Each row gives the calculated electron affinity, minimum direct gap and ionisation energy for one of 7 films that contain oxygen. The calculations used BEEF-vdW, run in VASP. Prior to the calculations, each structure was relaxed using HSE06.

```
crystal           crystal structure    film  electron affinity (eV)  minimum direct gap (eV)  ionisation energy (eV)
RbReO4(001)                  I4_1/a   9.7 Å                     3.4                     4.47                   7.857
La2MgHfO6(11-20)                R-3   5.7 Å                     2.5                     3.39                   5.803
AlCuO2(10-10)              P6_3/mmc   4.9 Å                     3.6                     2.32                   5.036
Ba3MoO6(010)                   C2/m   6.0 Å                     2.6                     2.02                   4.576
SnO2(110)                      Pbcn   7.3 Å                     6.0                     1.61                   7.577
LaBiTeO2(100)                  I4mm   8.1 Å                     2.7                     1.39                   4.134
LaZnPO(100)                  P4/nmm  12.0 Å                     2.9                     1.24                   4.115
```

The minimum direct gap ranges from 1.24 eV for LaZnPO(100) to 4.47 eV for RbReO4(001). Where the minimum direct gap is larger, the ionisation energy is mostly higher too. Compare AlCuO2(10-10) and SnO2(110). The minimum direct gap is larger for AlCuO2(10-10) (2.32 eV) than for SnO2(110) (1.61 eV), while the ionisation energy is lower for AlCuO2(10-10) (5.036 eV) than for SnO2(110) (7.577 eV).